Each of the 15 point defects in crystals that contain oxygen in the table was calculated with PBEsol using the unnamed plane-wave code, and the columns give their maximum gap near the Fermi level and change in volume per atom.

```
crystal      crystal structure                      defect  max. gap near the Fermi level (eV)  change in volume (%)
Ba3Nb2O8                  R-3m                     12.5% S                               3.717                  9.86
Ga4GeO8                   C2/m  Pb-doped, cell of 26 atoms                               1.224                  6.46
YVO4                    I4_1/a   S-doped, cell of 24 atoms                               1.581                  4.48
MgAl2O4                   Cmcm                     4.17% S                               4.324                  4.40
Mg2ZnCdO4                 P3m1                    6.25% Cl                               0.726                  4.31
SiO2                      Ibam   H-doped, cell of 54 atoms                               3.290                  3.19
SnO2                      Pbcn                     6.25% F                               0.778                  2.98
ZnAl2O4                 spinel  As-doped, cell of 56 atoms                               2.533                  1.73
Ag2O3                     Fdd2  Bi-doped, cell of 30 atoms                               0.201                  1.70
Ba2ZrSnO6                Fm-3m  Sb-doped, cell of 40 atoms                               2.159                  1.08
SrBiClO2                  Cmcm                    16.7% Se                               2.877                  0.44
TiO2                      Pbcn                    12.5% Ga                               2.443                  0.40
ZrSO                    P4/nmm  Sc-doped, cell of 24 atoms                               0.781                 -0.08
Cd2H2BrClO2               P3m1                     11.1% S                               1.217                 -0.27
Li5TaO5                   C2/m   W-doped, cell of 66 atoms                               3.112                 -0.30
```

Of the crystals listed, MgAl2O4 with 4.17% S has the largest maximum gap near the Fermi level, 4.324 eV, and Bi-doped Ag2O3 the smallest, 0.201 eV. No clear trend links the maximum gap near the Fermi level to the change in volume per atom among the entries listed. Although the maximum gap near the Fermi level is almost equal for Pb-doped Ga4GeO8 (1.224 eV) and Cd2H2BrClO2 with 11.1% S (1.217 eV), the change in volume per atom differs markedly, 6.46 % against -0.27 %.